**Table of densities of states near the Fermi level for crystals of two elements**

In this round I calculated densities of states near the Fermi level for 8 crystals of two elements using VASP with PBE, and I list the values here. The starting point was a set of structures relaxed earlier with PBEsol. The column of mean atomic mass is derived from the formula of each crystal rather than calculated.

| crystal | DOS within 0.2 eV of the Fermi level (states/eV per atom) | mean atomic mass (u) |
|---|---|---|
| Ni2Cu3 (R-3m) | 0.67 | 61.6 |
| In4S (P-42_1c) | 0.41 | 98.3 |
| ZrSi (Cmcm) | 0.28 | 59.7 |
| TiH2 (I4/mmm) | 0.38 | 16.6 |
| Ga2Au (antifluorite) | 0.31 | 112.1 |
| Ni3S2 (R32) | 0.39 | 48.0 |
| TiMo6 (C2/m) | 0.61 | 89.1 |
| GeSn (P3m1) | 0.11 | 95.7 |

I find the highest density of states near the Fermi level for Ni2Cu3, at 0.67 states/eV per atom, and the lowest density of states near the Fermi level for GeSn, at 0.11 states/eV per atom. I see no clear relation between mean atomic mass and density of states near the Fermi level in this table.